The table below lists the elastic constant C12 and density of 8 crystals that contain indium, all calculated with PET-OMat-S in UPET.

| crystal | C12 (GPa) | density (g/cm³) |
|---|---|---|
| MnInNiAu (F-43m) | 116 | 11.00 |
| AlInAu2O4 (R-3m) | 85 | 9.36 |
| In4C3N (Pm-3m) | 89 | 7.71 |
| AlIn2P3 (P3m1) | 42 | 3.96 |
| ScInNi2 (Heusler) | 104 | 7.47 |
| LuIn2Pt (P4/mmm) | 97 | 11.69 |
| InFeCuMo (P4mm) | 99 | 9.12 |
| Hf4In2CN (P-3m1) | 69 | 11.59 |

The elastic constant C12 ranges from 42 GPa for AlIn2P3 up to 116 GPa for MnInNiAu. Set against each other, the elastic constant C12 and the density of these crystals show no clear connection.